Results for crystals of space group P-3m1: minimum direct gap, effective electron mass and effective hole mass

For 10 crystals of space group P-3m1, the minimum direct gap, effective electron mass and effective hole mass were calculated with mBJ, using VASP. The results are collected in the following table. The crystal structures had been relaxed beforehand with PBEsol. Unlike the other columns, the mean atomic mass was not calculated but taken from the chemical formula.

| crystal | minimum direct gap (eV) | electron mass (mₑ) | mean atomic mass (u) | hole mass (mₑ) |
|---|---|---|---|---|
| Sr2TiSnS6 | 0.87 | 0.696 | 53.4 | 0.6 |
| YGaCu2O4 | 1.95 | 0.571 | 43.7 | 4.9 |
| Mg2SnS3 | 2.22 | 0.504 | 43.9 | 0.6 |
| ScIn2N3 | 2.27 | 0.225 | 52.8 | 0.5 |
| BaMg2As2 | 2.32 | 0.424 | 67.2 | 0.4 |
| BaMg2P2 | 2.40 | 0.459 | 49.6 | 0.5 |
| Ba2SnS3 | 2.41 | 0.539 | 81.6 | 1.7 |
| Sr3ZrTi2O9 | 3.44 | 0.791 | 39.6 | 1.4 |
| Sr3SeO2 | 3.52 | 0.524 | 62.3 | 0.8 |
| LuYO3 | 6.30 | 1.101 | 62.4 | 1.2 |

As a tendency, the effective hole mass increased along with the effective electron mass across the table. This did not hold for LuYO3 and YGaCu2O4. The effective electron mass of LuYO3 was larger (1.101 mₑ against 0.571 mₑ), while its effective hole mass was smaller (1.2 mₑ against 4.9 mₑ).

A further exception was Sr2TiSnS6. Its effective electron mass (0.696 mₑ) was larger than that of Ba2SnS3 (0.539 mₑ), yet its effective hole mass (0.6 mₑ) was smaller than the 1.7 mₑ found for Ba2SnS3. The largest effective electron mass in the table was that of LuYO3, 1.101 mₑ, and the smallest was that of ScIn2N3, 0.225 mₑ.